Calculated c-axis product of resistivity and mean free path and Drude plasma energy of crystals of space group P4/mmm

None of the numbers below were measured. The c-axis product of resistivity and mean free path and Drude plasma energy of these 9 crystals of space group P4/mmm were calculated with r2SCAN in the unnamed code. The mean atomic mass is not a calculated result. It follows directly from each crystal's formula.

```
crystal   c-axis product of resistivity and mean free path (×10⁻¹⁶ Ω m²)  Drude plasma energy (eV)  mean atomic mass (u)
Ru2WMo                                                              5.84                     8.696                   120
Pt2SiGe                                                             9.41                     6.628                   123
Cu2AgRh                                                             8.00                     5.877                    84
NbRu3Si2                                                           32.22                     5.857                    75
TiAlRu2                                                             9.57                     5.123                    69
TaAl3Ni2                                                           11.67                     4.775                    63
ZrTaGe2                                                            12.17                     4.425                   104
Sc2GaAg                                                            12.45                     4.356                    67
Zr2Hf2C                                                            11.79                     3.627                   110
```

A higher Drude plasma energy mostly comes with a smaller c-axis product of resistivity and mean free path. NbRu3Si2 and Zr2Hf2C go against this trend. NbRu3Si2 has the higher Drude plasma energy (5.857 eV against 3.627 eV), yet its c-axis product of resistivity and mean free path is larger, at 32.22 ×10⁻¹⁶ Ω m² against 11.79 ×10⁻¹⁶ Ω m². Of all the crystals here, Ru2WMo has the highest Drude plasma energy (8.696 eV) and Zr2Hf2C the lowest (3.627 eV).